The density, volume per atom and formation energy below are computed values. We got them with PBEsol in the unnamed code, for 12 crystals of space group P3m1.

```
crystal	density (g/cm³)	volume per atom (Å³)	formation energy (eV/atom)
AlRh	7.579	14.2	-0.37
Si5Ge2PbC4	4.988	15.0	0.42
Co3Ni4Si4	7.178	11.0	-0.49
TiSnSe	6.687	20.3	-0.61
Al2AsP	3.070	21.6	-0.50
ZrTiMoN3	7.464	10.3	-1.35
MnFe3Co10	9.247	10.4	0.04
Ga3AlAs4	4.901	22.7	-0.33
CuAgBr2	5.535	24.8	-0.33
WC	13.060	12.5	0.53
Cu2IF	6.129	18.5	-0.44
TaInN2	7.547	17.8	-0.39
```

The formation energy runs from −1.35 eV/atom for ZrTiMoN3 up to 0.53 eV/atom for WC. The density doesn't tell you much about the formation energy here. They aren't related in any clear way. Here's a pair worth a look. Density: 7.579 g/cm³ for AlRh, 7.464 g/cm³ for ZrTiMoN3. Close. Formation energy: −0.37 eV/atom and −1.35 eV/atom. Not close.